This table collects calculated values of density of states near the Fermi level and maximum shift of a host atom for 8 point defects in crystals that contain nickel. The calculations used PBEsol as implemented in VASP.

```
crystal     crystal structure                                                defect  DOS within 0.4 eV of the Fermi level (states/eV per atom)  max. shift of a host atom (Å)
CoNi2Si6                 Immm                   Co-on-Ni antisite, cell of 36 atoms                                                      0.171                          0.025
CoNi3Si8                 Cmmm                     Si interstitial, cell of 25 atoms                                                      0.293                          0.264
YNi2B2C                I4/mmm                           B vacancy, cell of 29 atoms                                                      0.321                          0.232
Al8Cd2NiPt               P2/m  Al vacancy (next to 3 Cd and 1 Pt), cell of 23 atoms                                                      0.370                          1.988
FeNiB2                 P2_1/m                          Fe vacancy, cell of 31 atoms                                                      0.460                          0.067
Co2NiS4                spinel                     Co interstitial, cell of 29 atoms                                                      0.462                          0.259
MgNi4O5                  R-3m             O vacancy (site 2 of 3), cell of 39 atoms                                                      0.689                          0.103
FeNi                     R-3m                          Ni vacancy, cell of 31 atoms                                                      1.116                          0.038
```

Of all crystals in the table, the Al vacancy in Al8Cd2NiPt has the largest maximum shift of a host atom, at 1.988 Å. The smallest maximum shift of a host atom belongs to the Co-on-Ni antisite in CoNi2Si6, at 0.025 Å. No clear trend links the maximum shift of a host atom to the density of states near the Fermi level here.